This page gives calculated minimum direct gaps for 15 crystals of space group P3m1 that contain phosphorus. The calculations were done in ABINIT at the G0W0@LDA level. These calculations start from structures that had already been relaxed with PBE. Keep in mind that the mean atomic mass is worked out from the formula alone.

| crystal | mean atomic mass (u) | minimum direct gap (eV) |
|---|---|---|
| Ga3As2P | 65.00 | 0.89 |
| AlInAsP | 61.92 | 0.86 |
| GaInP2 | 61.62 | 1.04 |
| Ga2AsP | 61.34 | 1.07 |
| AlGa2As2P | 57.87 | 1.16 |
| Ga2InP3 | 57.86 | 1.36 |
| ScInPN | 51.19 | 1.75 |
| AlInP2 | 50.94 | 2.12 |
| AlGaInP3 | 50.74 | 1.62 |
| Al2InP3 | 43.62 | 2.30 |
| AlGa2P3 | 43.23 | 2.51 |
| Al2AsP | 39.96 | 2.32 |
| Mg2PBr | 39.87 | 2.84 |
| AlB2SbP2 | 38.72 | 1.09 |
| Al3AsP2 | 36.30 | 2.79 |

In terms of minimum direct gap, AlInAsP sits at the low end with 0.86 eV and Mg2PBr at the high end with 2.84 eV. On the whole, the mean atomic mass and the minimum direct gap move in opposite directions: a higher mean atomic mass tends to come with a smaller minimum direct gap. The trend breaks for AlInP2 and AlB2SbP2. AlInP2 has a mean atomic mass of 50.94 u and AlB2SbP2 one of 38.72 u, yet the minimum direct gap is 2.12 eV for AlInP2 and 1.09 eV for AlB2SbP2, so larger for AlInP2. The 7 crystals that contain gallium have a mean minimum direct gap of 1.38 eV, the others one of 2.01 eV.